### Volume per atom and density of crystals of space group P4/mmm

The volume per atom and density in the following table were computed in the unnamed code with PBE, for 10 crystals of space group P4/mmm. Unlike the other columns, the mean atomic mass was not calculated but taken from the formula.

| crystal | volume per atom (Å³) | density (g/cm³) | mean atomic mass (u) |
|---|---|---|---|
| BP4 | 17.9 | 2.5 | 27 |
| Mg3ZnS4 | 17.6 | 3.1 | 33 |
| Mg2ZnS3 | 22.5 | 2.6 | 35 |
| AlRu3B2 | 17.6 | 5.5 | 59 |
| RbReB2 | 16.9 | 7.2 | 73 |
| Cd3SeS2 | 23.8 | 5.6 | 80 |
| GaMo | 15.3 | 9.0 | 83 |
| Mo2Ge | 20.9 | 7.0 | 88 |
| Ag3Sb2 | 24.7 | 7.6 | 113 |
| BiSb4 | 32.0 | 7.2 | 139 |

- GaMo has the highest density in the table, 9.0 g/cm³, and BP4 the lowest, 2.5 g/cm³.
- As a rule, a higher density goes with a higher mean atomic mass in this table, with some exceptions.
- This does not hold for GaMo and BiSb4. Although GaMo has a higher density, 9.0 g/cm³ against 7.2 g/cm³, its mean atomic mass of 83 u is lower than the 139 u of BiSb4.
- With a volume per atom of 32.0 Å³ against 15.3 Å³ for GaMo, the atoms of BiSb4 are spread over more space, and that is why BiSb4 has the lower density even though its atoms are heavier.
- The 3 crystals that contain sulfur have a mean density of 3.8 g/cm³, the others one of 6.6 g/cm³.